We calculated the band gap and volume per atom of 8 crystals that contain zinc with LDA, using SIESTA, and collect the results in the table below.

| crystal | band gap (eV) | volume per atom (Å³) |
|---|---|---|
| MgZnGe4O10 (Amm2) | 1.8 | 10.69 |
| MgZnSnO4 (Imma) | 1.0 | 11.18 |
| Zn3Cu2Cl2O4 (I4/mmm) | 0.0 | 11.46 |
| Mg3ZnSi2 (Pn-3m) | 0.0 | 19.50 |
| ZnSe2 (CdI2 type) | 0.0 | 19.69 |
| Zn2CdS3 (P3m1) | 1.6 | 20.16 |
| ZnAlGaSe4 (I-4) | 1.9 | 23.12 |
| ZnHgSeS (P3m1) | 0.0 | 23.30 |

The volume per atom ranges from 10.69 Å³ for MgZnGe4O10 to 23.30 Å³ for ZnHgSeS. The volume per atom and the band gap vary largely independently of one another in the present data. Separating the 3 crystals that contain oxygen from the rest gives mean values of the volume per atom of 11.11 Å³ and 21.15 Å³, respectively. Band gaps from LDA are generally smaller than measured gaps, and the values here should be read accordingly. Not every crystal treated here is necessarily one that can be made, since calculations of this kind do not show this, and some exist only on paper.